This entry gives the calculated minimum direct gaps for 7 crystals with the wurtzite structure, obtained with HSE03 in VASP. The geometries rest on a prior relaxation with PBE, a different method from the one used for the values. The calculations do not produce the mean atomic mass. The formula alone determines it.

| crystal | mean atomic mass (u) | minimum direct gap (eV) |
|---|---|---|
| AlN | 20.5 | 5.2 |
| BeTe | 68.3 | 3.3 |
| GaN | 41.9 | 2.7 |
| GaP | 50.3 | 1.9 |
| AlSb | 74.4 | 1.4 |
| GaAs | 72.3 | 0.9 |
| GaSb | 95.7 | 0.3 |

The table places AlN at the top in minimum direct gap with 5.2 eV and GaSb at the bottom with 0.3 eV. A higher mean atomic mass generally goes along with a smaller minimum direct gap in this table, although the trend is not strict. Compared with GaN, BeTe has a higher mean atomic mass (68.3 u against 41.9 u) and still a minimum direct gap that is larger (3.3 eV against 2.7 eV). The minimum direct gap drops steadily along GaN 2.7 eV, GaP 1.9 eV, GaAs 0.9 eV, GaSb 0.3 eV, where a single element descends its group.